This table holds calculated volume per atom and band gap for 11 crystals of space group P4/nbm. The method was PBEsol, run in the unnamed code. Mean atomic mass comes from the chemical formula alone. No calculation was needed for it.

| crystal | mean atomic mass (u) | volume per atom (Å³) | band gap (eV) |
|---|---|---|---|
| ZrSiO4 | 30.55 | 9.7 | 3.44 |
| LaTiAl2O6 | 33.67 | 10.1 | 0.00 |
| NiPdB | 58.64 | 10.1 | 0.00 |
| LaAl2BiO6 | 49.78 | 10.7 | 2.92 |
| SrCaRu2O6 | 42.58 | 11.6 | 0.00 |
| YTaO4 | 55.64 | 11.9 | 4.20 |
| YNbO4 | 40.97 | 11.9 | 3.63 |
| SrAlGaS4 | 44.65 | 22.9 | 2.45 |
| CsErS4 | 71.40 | 24.3 | 0.00 |
| GaInSe2 | 85.62 | 24.5 | 0.00 |
| PbSeS | 106.08 | 24.6 | 0.00 |

Here mean atomic mass and volume per atom mostly rise together. A higher mean atomic mass usually comes with a larger volume per atom. NiPdB is an exception. Its mean atomic mass is higher than that of YNbO4 (58.64 u against 40.97 u). Yet its volume per atom is smaller: 10.1 Å³ against 11.9 Å³. Split the table in two. The 3 crystals that contain sulfur have a mean volume per atom of 23.9 Å³. The others have a mean of 12.6 Å³.

As a rule, PBEsol underestimates band gaps compared with measurement.